# Calculated maximum atomic spin moment, formation energy and density for crystals of space group P-6m2 that contain sulfur

Calculated quantities: maximum atomic spin moment, formation energy and density. Set: 11 crystals of space group P-6m2 that contain sulfur. Method: rev-vdW-DF2. Program: VASP 6.6.1.

| crystal | max. spin moment of an atom (μB) | formation energy (eV/atom) | density (g/cm³) |
|---|---|---|---|
| NbFeTe2S2 | 1.6 | -0.33 | 6.2 |
| FeSbTe2S2 | 1.4 | -0.04 | 6.2 |
| Fe2SeSO | 2.7 | -0.54 | 5.7 |
| NbReS4 | 0.0 | -0.83 | 6.1 |
| Mn2SeSO | 3.7 | -0.85 | 5.3 |
| VReSe2S2 | 0.7 | -0.56 | 6.7 |
| MnTeS | 1.7 | -0.28 | 6.1 |
| TaFeTe2S2 | 1.6 | -0.26 | 7.4 |
| VWMo2S8 | 0.6 | -1.02 | 5.3 |
| V2WMoS8 | 0.6 | -1.02 | 5.1 |
| VWTe2S2 | 0.7 | -0.55 | 7.3 |

- The highest density in the table belongs to TaFeTe2S2 (7.4 g/cm³), the lowest to V2WMoS8 (5.1 g/cm³).
- In general, where the formation energy is higher, the density is higher too.
- MnTeS and VReSe2S2 deviate from this tendency. MnTeS has the higher formation energy of the two (-0.28 eV/atom against -0.56 eV/atom), yet its density is lower than that of VReSe2S2 (6.1 g/cm³ against 6.7 g/cm³).
- The 5 crystals that contain tellurium have a mean density of 6.6 g/cm³. The others have a mean of 5.7 g/cm³.